Listed below are 8 point defects in crystals that contain oxygen together with their maximum shift of a host atom, gap between filled and empty levels and defect formation energy. These values were obtained from r2SCAN calculations in the unnamed plane-wave code.

| crystal | crystal structure | defect | max. shift of a host atom (Å) | gap between filled and empty levels (eV) | defect formation energy (eV) |
|---|---|---|---|---|---|
| Zr2HfTiO8 | I-42m | Ti-on-Zr antisite, cell of 48 atoms | 0.17 | 3.56 | 1.5 |
| Cd6SnO8 | Fm-3m | Sn interstitial, cell of 31 atoms | 0.10 | 0.00 | 2.1 |
| Na3ClO | Pm-3m | Li interstitial, cell of 41 atoms | 0.48 | 0.00 | 2.1 |
| Al2O3 | C2/m | H interstitial, cell of 61 atoms | 0.08 | 0.00 | 3.4 |
| HfTiGe2O8 | Immm | O vacancy (next to 1 Ge, 1 Hf and 1 Ti), cell of 35 atoms | 0.63 | 1.68 | 5.1 |
| SiO2 | C2 | O vacancy (site 2 of 8), cell of 23 atoms | 0.35 | 5.82 | 6.0 |
| Mg3AlGaO6 | R3m | O vacancy (site 3 of 6), cell of 43 atoms | 0.19 | 2.07 | 6.3 |
| Mg5ZnO6 | Cm | Mg vacancy (site 5 of 5), cell of 35 atoms | 0.20 | 0.00 | 8.8 |

From these data, no systematic connection between gap between filled and empty levels and maximum shift of a host atom can be identified. The energies listed are for neutral defects, where atoms are exchanged with the pure elements.